**Films that contain sodium: minimum direct gap, ionisation energy and electron affinity**

The table lists the minimum direct gap, ionisation energy and electron affinity of 12 films that contain sodium. All values were calculated with HSE06@PBE in GPAW 26.7.0. The atomic positions and cell shapes were taken from a prior PBE relaxation.

| crystal | crystal structure | film | minimum direct gap (eV) | ionisation energy (eV) | electron affinity (eV) |
|---|---|---|---|---|---|
| NaBr(001) | rock salt | 9.1 Å | 5.31 | 7.3 | 1.9 |
| Na2Ag4Te3(110) | – | 8 Å, Ag at the surface | 1.05 | 5.8 | 4.8 |
| CsNaCl2(11-20) | R-3m | 8.9 Å | 5.69 | 6.9 | 1.2 |
| NaInF4(11-20) | R-3m | 5.8 Å | 6.67 | 10.8 | 4.1 |
| NaAgCl2(110) | – | 8 Å, Ag at the surface | 4.00 | 7.8 | 4.0 |
| Na2PdAs2(100) | Cmcm | 12.0 Å | 1.08 | 3.9 | 2.8 |
| KNaCl2(11-20) | R-3m | 10.6 Å | 5.57 | 7.0 | 1.4 |
| Na5I2Cl3(100) | C2/m | 12.3 Å | 4.62 | 7.3 | 2.7 |
| NaNbO3(10-11) | – | 9 Å, O at the surface | 5.88 | 7.6 | 1.9 |
| NaBiS2(010) | Fdd2 | 8.8 Å | 1.72 | 5.4 | 3.7 |
| Na4SnS4(001) | P-42_1c | 3.5 Å | 3.15 | 6.4 | 3.3 |
| Na3Ag2F5(010) | Immm | 4.9 Å | 3.66 | 6.8 | 3.2 |

Of all crystals listed, NaInF4(11-20) has the largest minimum direct gap (6.67 eV). Na2Ag4Te3(110) has the smallest minimum direct gap (1.05 eV). The ionisation energy generally increases with the minimum direct gap. This holds for most, though not necessarily all, of the crystals. CsNaCl2(11-20) and NaAgCl2(110) run against this trend. CsNaCl2(11-20) has the larger minimum direct gap (5.69 eV against 4.00 eV). Yet its ionisation energy is lower, at 6.9 eV against 7.8 eV.